**Calculated volume per atom, shear modulus, Debye temperature and Poisson's ratio of crystals of four elements**

Listed below are 8 crystals of four elements, each with its volume per atom, shear modulus, Debye temperature and Poisson's ratio as calculated with PBEsol in VASP.

| crystal | structure | volume per atom (Å³) | shear modulus (GPa) | elastic Debye temperature (K) | Poisson's ratio |
|---|---|---|---|---|---|
| Si2GeSnO8 | Cmmm | 9.282 | 145.18 | 802 | 0.2567 |
| Y2SiGeO7 | Cm | 13.470 | 51.80 | 483 | 0.3284 |
| K2CaMgF6 | Fm-3m | 14.693 | 32.71 | 455 | 0.2791 |
| Al2In3SbP4 | Cm | 24.925 | 33.56 | 317 | 0.2848 |
| La2HfPbO6 | R-3 | 15.893 | 45.57 | 317 | 0.2981 |
| Al2In2SbP3 | Pm | 24.858 | 31.32 | 312 | 0.2904 |
| LiGeBSe4 | I-4 | 22.123 | 17.28 | 236 | 0.2885 |
| K2LaScTe4 | C2/m | 34.511 | 17.35 | 196 | 0.2535 |

As a rule, the volume per atom tends to be smaller where the Debye temperature is higher. One exception is Al2In3SbP4: its Debye temperature is higher than that of LiGeBSe4 (317 K against 236 K), yet its volume per atom, 24.925 Å³, is larger than that of LiGeBSe4, 22.123 Å³. Between Si2GeSnO8 and K2LaScTe4 lies the full spread in volume per atom, from 9.282 Å³ to 34.511 Å³. On average, the volume per atom is 12.882 Å³ for the 3 crystals that contain oxygen, against 24.222 Å³ for the rest.